### Single layers that contain bromine: ionisation energy and electron affinity

For 15 single layers that contain bromine, the ionisation energy and electron affinity were calculated with HSE06@PBE. The calculations were run in GPAW, and the results are collected in the table below. The geometries used here come from an earlier relaxation with PBE.

```
crystal,ionisation energy (eV),electron affinity (eV)
InBr,5.528,2.457
CdBr2,8.100,3.797
Ge2BrN,5.136,3.920
ZrBrN,7.105,4.012
PbBr2,7.627,4.066
SnPbBr4,7.076,4.088
Sn2BrN,5.666,4.588
MgHgBr4,7.777,4.603
CdHgBr4,7.866,4.608
MgCdHg2Br8,7.826,4.615
GeBrN,7.189,4.682
Re3Te2Se2Br,6.254,4.754
SnBrN,7.048,4.847
S3Br,5.736,4.922
BrO3,9.405,6.825
```

The ionisation energy does not follow the electron affinity in any evident way. Sn2BrN and CdHgBr4 have nearly the same electron affinity, at 4.588 eV and 4.608 eV. Their ionisation energies, however, differ clearly: 5.666 eV and 7.866 eV. The electron affinity ranges from 2.457 eV for InBr to 6.825 eV for BrO3.